# Comparing density of states near the Fermi level and work function among films with (110) faces

The table below lists the density of states near the Fermi level and work function of 15 films with (110) faces. All values were calculated with MS2 in GPAW. Before these calculations were made, the structures were relaxed with PBEsol.

```
crystal         crystal structure                     film  DOS within 0.2 eV of the Fermi level (states/eV per atom)  work function (eV)
LiZn(110)               CsCl type                   10.7 Å                                                       0.37                3.60
Zr2Cu(110)                 I4/mmm                    4.5 Å                                                       1.51                3.96
MgZrInRu(110)                P4mm                   11.6 Å                                                       0.69                4.16
TaTe3Se(110)                    –   9 Å, Se at the surface                                                       0.42                4.21
CuSn4(110)                   Ccce                   11.1 Å                                                       0.46                4.23
TaTe3S(110)                     –    9 Å, S at the surface                                                       0.44                4.26
ZrHfRu2(110)                    –   9 Å, Zr at the surface                                                       0.69                4.36
Al2Cu(110)                   Pmmm                    4.3 Å                                                       0.49                4.40
W5Mo2(110)                   C2/m                   12.9 Å                                                       0.67                4.59
AlFe(110)               CsCl type                   10.1 Å                                                       0.45                4.60
ZnCu(110)               CsCl type                   12.3 Å                                                       0.29                4.75
Ta(110)                       bcc                   11.6 Å                                                       1.32                4.85
AlGaIrRu(110)                P4mm                    6.3 Å                                                       0.77                4.89
TeSe(110)                  P4/mmm                   11.6 Å                                                       0.50                4.91
Al3Pt2Ir5(110)                  –  11 Å, Pt at the surface                                                       0.53                5.69
```

If we compare density of states near the Fermi level and work function, no consistent pattern emerges in this set. The 4 crystals that contain aluminium have a mean work function of 4.89 eV, while the others have a mean of 4.35 eV.